Table of density of states near the Fermi level and defect formation energy for point defects in crystals that contain platinum

For 11 point defects in crystals that contain platinum I computed density of states near the Fermi level and defect formation energy at the r2SCAN level in VASP. The table gives the values.

| crystal | crystal structure | defect | DOS within 0.4 eV of the Fermi level (states/eV per atom) | defect formation energy (eV) |
|---|---|---|---|---|
| Ni3PtSi4 | R3 | Pt-on-Si antisite (next to 6 Ni, 1 Pt and 6 Si), cell of 32 atoms | 0.287 | −2.200 |
| Al2NiPt | I4/mmm | Pt-on-Ni antisite, cell of 32 atoms | 0.377 | −0.523 |
| Cu5Pt | Cmmm | Pt-on-Cu antisite (site 3 of 3), cell of 36 atoms | 0.333 | −0.340 |
| Pt2SiGe | Pm | Si-on-Ge antisite (site 2 of 4), cell of 32 atoms | 0.247 | −0.314 |
| NbCo4Pt | F-43m | Pt-on-Co antisite, cell of 24 atoms | 0.959 | −0.009 |
| PdPt3Si4 | Pm | N interstitial, cell of 33 atoms | 0.210 | 1.090 |
| PtSn4 | Ccce | Pt vacancy, cell of 29 atoms | 0.372 | 1.354 |
| Ti3PtSi4 | Pm | Pt vacancy, cell of 31 atoms | 0.545 | 1.624 |
| PdPtSiGe | Pmc2_1 | Pd vacancy, cell of 31 atoms | 0.262 | 1.655 |
| Pd5PtSi2Ge | Pm | Ge-on-Pd antisite (site 5 of 5), cell of 27 atoms | 0.242 | 2.316 |
| MnPt5P | P4/mmm | N interstitial, cell of 29 atoms | 0.363 | 2.777 |

Within this set, the defect formation energy does not follow the density of states near the Fermi level in any recognizable manner. The highest defect formation energy in the table belongs to the N interstitial in MnPt5P (2.777 eV), the lowest to the Pt-on-Si antisite in Ni3PtSi4 (−2.200 eV). Among the entries, 3 crystals contain palladium. Their mean defect formation energy comes to 1.687 eV, while the remaining crystals give 0.296 eV.

Here every defect is neutral, and the energies count atoms as exchanged with the pure elements.